Crystals that contain silicon: elastic constant C33, volume per atom and elastic constant C11

I ran SevenNet-l3i5 calculations in SevenNet 0.13.0 on 15 crystals that contain silicon, and the table below collects their elastic constant C33, volume per atom and elastic constant C11.

| crystal | C33 (GPa) | volume per atom (Å³) | C11 (GPa) |
|---|---|---|---|
| NbMoSi3C5 (P3m1) | 303 | 11.612 | 279 |
| LaFe3Si2 (P6/mmm) | 153 | 14.698 | 205 |
| ZrSiC2 (P3m1) | 297 | 13.558 | 236 |
| Lu2CdSiO6 (R-3) | 201 | 11.889 | 268 |
| Co3IrSi4 (R3) | 326 | 11.616 | 319 |
| FeNiRu2Si8 (R3m) | 235 | 13.907 | 158 |
| Si3Sn4C (P3m1) | 113 | 25.047 | 87 |
| MoSiGe (I4mm) | 418 | 14.616 | 277 |
| NbSiC2 (R3m) | 337 | 12.400 | 309 |
| Si3Ge2Sn (P3m1) | 113 | 23.701 | 115 |
| PdPtSi (P-62m) | 199 | 14.749 | 235 |
| Mn2Ni4HgSi (R-3m) | 57 | 12.722 | 177 |
| LaNbSi2O8 (I-4m2) | 386 | 12.139 | 280 |
| Zr3Co3Si2Ge (P-6) | 242 | 15.057 | 220 |
| TaSi2C3 (P3m1) | 366 | 11.703 | 334 |

The volume per atom and the elastic constant C11 tend to move in opposite directions in this table. MoSiGe and Mn2Ni4HgSi do not fit the tendency. With 14.616 Å³ against 12.722 Å³, MoSiGe has the larger volume per atom, while its elastic constant C11 of 277 GPa is higher than the 177 GPa of Mn2Ni4HgSi. Of all entries, Si3Sn4C shows the largest volume per atom, 25.047 Å³. At the other end is NbMoSi3C5, with 11.612 Å³. For the 3 entries that contain germanium, the mean volume per atom comes to 17.791 Å³. For the others it is 13.837 Å³.